Here are 8 crystals of three elements. The columns show band gaps. These are calculated values. The method is LDA, and the program is Elk 10.4.9. The crystal structures were relaxed beforehand with rVV10. The atomic mass values are not results of the calculations. They follow from the composition in the formula.

| crystal | structure | band gap (eV) | mean atomic mass (u) |
|---|---|---|---|
| NbWSe4 | P-6m2 | 0.0 | 99 |
| PtSnS4 | P-3m1 | 0.4 | 74 |
| SnSeS | P3m1 | 0.5 | 77 |
| ZnPbSe2 | P6_3mc | 0.6 | 108 |
| GeSnSe2 | Pmc2_1 | 0.6 | 87 |
| WMoTe4 | P-6m2 | 0.7 | 132 |
| WMoSe4 | P-6m2 | 0.8 | 99 |
| WMoS4 | P-6m2 | 0.8 | 68 |

The band gap and the mean atomic mass show no clear relation in this table.